### Calculated values of mean nearest-neighbour distance, minimum direct gap and ionisation energy for films with (11-20) faces

Using PBEsol in GPAW, we calculated the mean nearest-neighbour distance, minimum direct gap and ionisation energy of 10 films with (11-20) faces, which the table below summarizes.

```
crystal          crystal structure   film  mean nearest-neighbour distance (Å)  minimum direct gap (eV)  ionisation energy (eV)
In2SbP(11-20)                  R3m  4.4 Å                                 2.57                    1.613                   5.104
GeTe(11-20)                    R3m  8.3 Å                                 2.77                    0.674                   4.614
Li2S(11-20)               P6_3/mmc  7.8 Å                                 2.31                    3.267                   5.036
LuYO3(11-20)              P6_3/mmc  3.6 Å                                 2.09                    3.121                   5.190
ZnSiN2(11-20)                 R-3m  5.6 Å                                 1.83                    1.096                   5.346
Al2AsP(11-20)                  R3m  7.9 Å                                 2.37                    1.491                   5.468
Ga3Sb2As(11-20)               P3m1  4.2 Å                                 2.51                    1.376                   4.990
Rb2PdC2(11-20)               P-3m1  8.0 Å                                 2.08                    1.020                   2.770
B3AsP2(11-20)                 P3m1  6.5 Å                                 1.93                    0.620                   5.570
InTlS2(11-20)                 R-3m  5.8 Å                                 2.61                    0.835                   4.842
```

Li2S(11-20) has the largest minimum direct gap in the table, and B3AsP2(11-20) has the smallest minimum direct gap. Ordering the crystals by ionisation energy does not produce a recognizable trend in the minimum direct gap.